## Films with (010) faces: density of states near the Fermi level and surface energy

I calculated the density of states near the Fermi level and surface energy of 8 films with (010) faces with PBE, using SIESTA, and collected the results in the table below.

```json
[
  {"crystal": "IrMoO5(010)", "crystal structure": "Amm2", "film": "5.9 Å", "DOS within 0.2 eV of the Fermi level (states/eV per atom)": 0.407, "surface energy (J/m²)": 0.784},
  {"crystal": "Nb3CN2(010)", "crystal structure": "Immm", "film": "4.4 Å", "DOS within 0.2 eV of the Fermi level (states/eV per atom)": 0.482, "surface energy (J/m²)": 1.311},
  {"crystal": "TiIrSi2(010)", "crystal structure": "P2_1/m", "film": "8.0 Å", "DOS within 0.2 eV of the Fermi level (states/eV per atom)": 0.648, "surface energy (J/m²)": 1.398},
  {"crystal": "ZrHfTiN3(010)", "crystal structure": "Imm2", "film": "9.0 Å", "DOS within 0.2 eV of the Fermi level (states/eV per atom)": 0.456, "surface energy (J/m²)": 1.488},
  {"crystal": "Ti2GaSi(010)", "crystal structure": "Pmc2_1", "film": "10.2 Å", "DOS within 0.2 eV of the Fermi level (states/eV per atom)": 1.066, "surface energy (J/m²)": 2.182},
  {"crystal": "FeNi(010)", "crystal structure": "Cmmm", "film": "16.1 Å", "DOS within 0.2 eV of the Fermi level (states/eV per atom)": 0.811, "surface energy (J/m²)": 2.568},
  {"crystal": "W3Mo(010)", "crystal structure": "Cmmm", "film": "9.0 Å", "DOS within 0.2 eV of the Fermi level (states/eV per atom)": 0.785, "surface energy (J/m²)": 3.317},
  {"crystal": "FeCoB2(010)", "crystal structure": "Amm2", "film": "7.2 Å", "DOS within 0.2 eV of the Fermi level (states/eV per atom)": 0.906, "surface energy (J/m²)": 3.372}
]
```

I find the highest density of states near the Fermi level for Ti2GaSi(010) (1.066 states/eV per atom) and the lowest density of states near the Fermi level for IrMoO5(010) (0.407 states/eV per atom). On the whole, a higher density of states near the Fermi level goes with a higher surface energy in this table. Compare Ti2GaSi(010) with W3Mo(010). With 1.066 states/eV per atom against 0.785 states/eV per atom, Ti2GaSi(010) has a higher density of states near the Fermi level, yet its surface energy of 2.182 J/m² is lower than the 3.317 J/m² of W3Mo(010).